# Band gap and ionisation energy of films with (100) faces

This table covers 10 films with (100) faces. The columns give band gap and ionisation energy, calculated with PBEsol+D3 in SIESTA 5.4.2. Before these calculations, the structures had been relaxed with PBEsol.

| crystal | crystal structure | film | band gap (eV) | ionisation energy (eV) |
|---|---|---|---|---|
| CaCdF4(100) | C2/m | 12.5 Å | 4.4 | 7.9 |
| Si2GeN4(100) | P2_1/m | 13.5 Å | 1.3 | 6.9 |
| GaInO3(100) | C2/m | 12.7 Å | 1.7 | 6.7 |
| Na2MgCl4(100) | Pbam | 6.9 Å | 4.3 | 6.7 |
| MgZn4S5(100) | I-4 | 4.3 Å | 2.3 | 6.4 |
| ZnCd2SeS2(100) | I-4m2 | 6.1 Å | 1.8 | 5.6 |
| ZnGeN2(100) | Pna2_1 | 13.6 Å | 1.2 | 5.4 |
| AlB2N3(100) | I-4m2 | 8.1 Å | 1.5 | 5.4 |
| AlGaAg2As2I2(100) | C2 | 15.3 Å | 0.6 | 4.8 |
| CuBiS2(100) | Pnma | 15.4 Å | 0.3 | 4.5 |

Where the ionisation energy is higher, the band gap is mostly larger too. Compare Si2GeN4(100) and MgZn4S5(100). For Si2GeN4(100), the ionisation energy is 6.9 eV, for MgZn4S5(100) it is 6.4 eV. So the ionisation energy of Si2GeN4(100) is higher. But the band gap of Si2GeN4(100), 1.3 eV, is smaller than that of MgZn4S5(100), 2.3 eV. The band gap is largest for CaCdF4(100) (4.4 eV) and smallest for CuBiS2(100) (0.3 eV).